**Calculated distance to the site's neighbours, maximum gap near the Fermi level and change in volume per atom of point defects in crystals that contain nitrogen**

Calculations with PBE in VASP 6.6.1 have given us the distance to the site's neighbours, maximum gap near the Fermi level and change in volume per atom of 11 point defects in crystals that contain nitrogen, which are set out in the table below.

\begin{tabular}{lrrrrr}
\hline
crystal & crystal structure & defect & mean distance to neighbours (Å) & max. gap near the Fermi level (eV) & change in volume (\%) \\
\hline
Sc5In3N8 & Cm & Al-doped, cell of 32 atoms & 2.18 & 1.1 & -2.236 \\
YAlGaN3 & Cm & 16.7\% Zr & 2.18 & 2.1 & -1.000 \\
Ge3N4 & I-43d & Al-doped, cell of 28 atoms & 1.87 & 1.6 & 0.163 \\
Sc4InN5 & R-3m & 6.25\% Zr & 2.24 & 0.4 & 0.234 \\
Al2B3N5 & Cm & 6.67\% C & 1.55 & 2.2 & 0.625 \\
Hf3Si3N8 & R3 & 6.25\% C & 1.91 & 1.5 & 1.190 \\
P3N5 & Imm2 & 16.7\% Si & 1.70 & 2.6 & 1.773 \\
Si2N2O & Cmc2\_1 & F-doped, cell of 30 atoms & 1.90 & 3.8 & 2.411 \\
Sc2AlN3 & Immm & Pb-doped, cell of 30 atoms & 2.38 & 0.9 & 3.287 \\
GaAlN2 & P-4m2 & Ge-doped, cell of 32 atoms & 2.30 & 0.9 & 5.544 \\
SrMg2N2 & P-3m1 & 25\% Sb & 2.64 & 0.3 & 13.699 \\
\hline
\end{tabular}

The largest maximum gap near the Fermi level in the table belongs to F-doped Si2N2O (3.8 eV), and the smallest to SrMg2N2 with 25% Sb (0.3 eV). As the maximum gap near the Fermi level becomes larger, the distance to the site's neighbours generally becomes smaller, though a few crystals may depart from this pattern.

Against this trend, F-doped Si2N2O combines a larger maximum gap near the Fermi level than Al2B3N5 with 6.67% C (3.8 eV versus 2.2 eV) with a distance to the site's neighbours that is larger (1.90 Å versus 1.55 Å). The mean maximum gap near the Fermi level of the 3 crystals that contain scandium is 0.8 eV. The crystals that remain have a mean maximum gap near the Fermi level of 1.9 eV.